This exercise uses 16 crystals that contain carbon. Their density, shear modulus and bulk modulus come from calculations with PBEsol in the unnamed plane-wave code.

| crystal | structure | density (g/cm³) | shear modulus (GPa) | bulk modulus (GPa) |
|---|---|---|---|---|
| HfTaNbC3 | I4mm | 11.9 | 218 | 303.95 |
| ZrV2C3 | I4/mmm | 6.2 | 184 | 269.94 |
| VWC | Pmn2_1 | 11.9 | 167 | 306.00 |
| ZrHf3CN3 | Amm2 | 12.0 | 177 | 270.88 |
| HfSi7C8 | Pm | 4.5 | 126 | 206.48 |
| Ta3Mo3CN5 | P2 | 12.2 | 233 | 366.37 |
| TaNb4CN4 | P3m1 | 9.6 | 207 | 330.52 |
| ZrHfCO | P4/mmm | 10.3 | 134 | 242.34 |
| Zr2Ta5C7 | C2/m | 12.2 | 219 | 312.46 |
| TaV2MoC4 | C2/m | 9.1 | 209 | 330.14 |
| NbVCN | Pmm2 | 7.2 | 179 | 313.63 |
| Nb2Mo2CN3 | P3m1 | 8.7 | 235 | 350.82 |
| VWPC | R3m | 9.8 | 112 | 242.62 |
| TiTa2VC4 | P4/mmm | 10.3 | 231 | 319.22 |
| ZrTiC2 | P-3m1 | 6.0 | 170 | 246.56 |
| Hf3AlC | Cmcm | 11.2 | 104 | 149.16 |

There is no clear connection between the shear modulus and the density in these data. ZrHf3CN3 and NbVCN have nearly the same shear modulus, 177 GPa and 179 GPa. Their density differs clearly: 12.0 g/cm³ against 7.2 g/cm³.